**Longitudinal speed of sound, Young's modulus and elastic constant C11 of crystals that contain tellurium**

The longitudinal speed of sound, Young's modulus and elastic constant C11 of 8 crystals that contain tellurium fill the table below. None of these numbers is measured. SevenNet 0.13.0 computes them all with SevenNet-0.

| crystal | longitudinal speed of sound (km/s) | Young's modulus (GPa) | C11 (GPa) |
|---|---|---|---|
| Zn3TeS2 (P3m1) | 4.348 | 54.49 | 91 |
| Zr6TiTe2 (P-62m) | 4.151 | 70.56 | 133 |
| RhTe (NiAs type) | 4.033 | 65.92 | 138 |
| BeTe (zinc blende) | 3.986 | 44.87 | 73 |
| Zn5Te4Se (R3m) | 3.527 | 44.07 | 70 |
| Lu3Sc5Te (P-62m) | 3.507 | 36.98 | 83 |
| WPb2TeO8 (I-4) | 3.482 | 50.49 | 99 |
| PdPtTe2 (P-3m1) | 3.321 | 24.48 | 118 |

Crystals with a higher longitudinal speed of sound mostly have a higher Young's modulus as well. With a longitudinal speed of sound of 3.527 km/s, Zn5Te4Se outranks WPb2TeO8 at 3.482 km/s. Its Young's modulus, however, comes out lower: 44.07 GPa for Zn5Te4Se against 50.49 GPa for WPb2TeO8. Zn3TeS2 has the highest longitudinal speed of sound in the table, 4.348 km/s, while PdPtTe2 has the lowest, 3.321 km/s.